This table lists electron affinity and ionisation energy for 9 sheets that contain molybdenum. All values were calculated with HSE06@PBE in GPAW. Before these calculations, all structures had been relaxed with PBE+D3(BJ).

| crystal | form | electron affinity (eV) | ionisation energy (eV) |
|---|---|---|---|
| MoTeSe | single layer | 3.35 | 5.1 |
| MoSe2 | single layer | 3.36 | 5.4 |
| WMoTe4 | 3 layers | 3.51 | 4.7 |
| Mo3Se2S4 | single layer | 3.55 | 5.8 |
| WMoSe4 | 3 layers | 3.58 | 5.0 |
| Mo2SeS3 | single layer | 3.62 | 5.9 |
| WMoS4 | single layer | 3.62 | 6.0 |
| MoS2 | 3 layers | 3.95 | 5.5 |
| ZrMo2O8 | single layer | 4.89 | 10.0 |

The ionisation energy ranges from 4.7 eV for WMoTe4 to 10.0 eV for ZrMo2O8. The ionisation energies mostly follow the electron affinities. A crystal with a larger electron affinity usually has a higher ionisation energy. WMoTe4 and MoTeSe are one exception to this. The electron affinity of WMoTe4 is larger (3.51 eV against 3.35 eV). Its ionisation energy is lower (4.7 eV against 5.1 eV). WMoSe4 and MoSe2 likewise break the pattern. The electron affinity is larger for WMoSe4 (3.58 eV) than for MoSe2 (3.36 eV). The ionisation energy of WMoSe4 (5.0 eV) is still lower than that of MoSe2 (5.4 eV).